Results for crystals of space group P2/m: density, volume per atom and formation energy

The density, volume per atom and formation energy of 8 crystals of space group P2/m were computed with VASP 6.6.1, using PBEsol, and are shown in the following table. The mean atomic mass is given by the formula of each crystal and was not computed.

```json
[
  {"crystal": "CrNiPdPt", "density (g/cm³)": 12.812, "volume per atom (Å³)": 13.36, "formation energy (eV/atom)": 0.05, "mean atomic mass (u)": 103.0},
  {"crystal": "Fe2CoNi", "density (g/cm³)": 8.845, "volume per atom (Å³)": 10.76, "formation energy (eV/atom)": 0.04, "mean atomic mass (u)": 57.3},
  {"crystal": "In2Ag9Bi", "density (g/cm³)": 10.604, "volume per atom (Å³)": 18.39, "formation energy (eV/atom)": -0.02, "mean atomic mass (u)": 117.5},
  {"crystal": "BaNaSi4", "density (g/cm³)": 3.214, "volume per atom (Å³)": 23.48, "formation energy (eV/atom)": -0.18, "mean atomic mass (u)": 45.4},
  {"crystal": "Pb8Se5S3", "density (g/cm³)": 8.137, "volume per atom (Å³)": 27.40, "formation energy (eV/atom)": -0.54, "mean atomic mass (u)": 134.3},
  {"crystal": "TaNb3Se8", "density (g/cm³)": 7.086, "volume per atom (Å³)": 21.31, "formation energy (eV/atom)": -0.68, "mean atomic mass (u)": 91.0},
  {"crystal": "CrNiPd2O4", "density (g/cm³)": 7.523, "volume per atom (Å³)": 10.69, "formation energy (eV/atom)": -1.07, "mean atomic mass (u)": 48.4},
  {"crystal": "HfSiSn2O8", "density (g/cm³)": 7.119, "volume per atom (Å³)": 11.12, "formation energy (eV/atom)": -2.41, "mean atomic mass (u)": 47.7}
]
```

There is a tendency for the formation energy to be higher when the density is higher. The tendency does not hold for CrNiPd2O4 and BaNaSi4. With 7.523 g/cm³ against 3.214 g/cm³, CrNiPd2O4 has the higher density, but with -1.07 eV/atom against -0.18 eV/atom, its formation energy is lower.